Below are 16 crystals of space group C2 that contain oxygen with their band gaps, calculated with r2SCAN using VASP 6.6.1. The structures come from an earlier relaxation with PBEsol. The mean atomic mass is not a calculated result. It follows from the formula.

<table>
<tr><th>crystal</th><th>band gap (eV)</th><th>mean atomic mass (u)</th></tr>
<tr><td>V2MnCrO7</td><td>0.00</td><td>29.16</td></tr>
<tr><td>TiSi2O6</td><td>4.76</td><td>22.23</td></tr>
<tr><td>Sc2TaNbGe4O16</td><td>3.43</td><td>37.93</td></tr>
<tr><td>ScInSi2O7</td><td>4.29</td><td>29.81</td></tr>
<tr><td>MgZn3Ge4O12</td><td>2.75</td><td>35.15</td></tr>
<tr><td>LuSc5Ta2O14</td><td>3.88</td><td>44.80</td></tr>
<tr><td>Hf2GeO6</td><td>4.69</td><td>58.40</td></tr>
<tr><td>LaYTa2O8</td><td>4.47</td><td>59.81</td></tr>
<tr><td>ScIn3Si4O14</td><td>3.90</td><td>32.99</td></tr>
<tr><td>HfTi2O6</td><td>4.29</td><td>41.14</td></tr>
<tr><td>Rb2NaTi2AgO6</td><td>2.84</td><td>41.13</td></tr>
<tr><td>V2Pb3O8</td><td>3.05</td><td>65.50</td></tr>
<tr><td>Zr3Hf3O2</td><td>0.00</td><td>105.14</td></tr>
<tr><td>Nb2Pb3O8</td><td>3.38</td><td>71.95</td></tr>
<tr><td>Si2GeSnO8</td><td>4.06</td><td>31.29</td></tr>
<tr><td>YScHf2O7</td><td>5.07</td><td>54.80</td></tr>
</table>

The band gap and the mean atomic mass show no clear relation in this table. Compare Sc2TaNbGe4O16 and Nb2Pb3O8. Their band gap is nearly equal, 3.43 eV and 3.38 eV, while their mean atomic mass clearly differs, 37.93 u and 71.95 u.